Computed density, band gap, density of states near the Fermi level and mean nearest-neighbour distance for crystals that contain yttrium

Calculations with rSCAN, run in GPAW, provide the density, band gap, density of states near the Fermi level and mean nearest-neighbour distance of the 8 crystals that contain yttrium below.

\begin{tabular}{lrrrr}
\hline
crystal & density (g/cm³) & band gap (eV) & DOS within 0.2 eV of the Fermi level (states/eV per atom) & mean nearest-neighbour distance (Å) \\
\hline
YZn5 (P6/mmm) & 7.01 & 0.00 & 0.283 & 2.64 \\
YSi2 (P6/mmm) & 4.22 & 0.00 & 0.576 & 2.59 \\
YAs (rock salt) & 5.53 & 0.00 & 0.082 & 2.91 \\
YCu (CsCl type) & 6.11 & 0.00 & 0.556 & 3.00 \\
YGa6 (Pm-3m) & 4.16 & 0.00 & 0.611 & 2.57 \\
YS (rock salt) & 4.78 & 0.00 & 0.443 & 2.76 \\
YMg (CsCl type) & 3.39 & 0.00 & 1.135 & 3.30 \\
YSe (rock salt) & 5.86 & 0.00 & 0.491 & 2.88 \\
\hline
\end{tabular}

The density of states near the Fermi level and the density mostly run in opposite directions: a higher density of states near the Fermi level usually comes with a lower density. YCu runs against this trend. Its density of states near the Fermi level is higher than that of YAs (0.556 states/eV per atom against 0.082 states/eV per atom), yet its density is higher (6.11 g/cm³ against 5.53 g/cm³).